In this section we compare 9 crystals of three elements. With PBE in Elk 10.4.9, we calculate their band gaps, which the table lists. For the geometry, we rely on a prior relaxation with PBEsol. The mean atomic mass does not come from the calculations. It follows directly from the chemical formula.

```
crystal   structure  mean atomic mass (u)  band gap (eV)
Li2BrCl        P3m1                  32.3          5.214
GaAlP2        P-4m2                  39.7          1.594
ZnCuO2         R-3m                  40.2          0.000
BaCdF4         R-3m                  54.3          3.986
CaCd2P2       P-3m1                  65.4          0.974
PdPtSi2      Pmn2_1                  89.4          0.000
Cd4Se3S          Cm                  89.8          0.746
TaNbN          P3m1                  96.0          0.000
TaNb3Bi4       Pmm2                 161.9          0.000
```

Most crystals follow one pattern here: the larger the band gap, the lower the mean atomic mass. Compared with ZnCuO2, Cd4Se3S goes against the trend. It has a larger band gap, 0.746 eV instead of 0.000 eV, and still its mean atomic mass of 89.8 u is higher than the 40.2 u of ZnCuO2.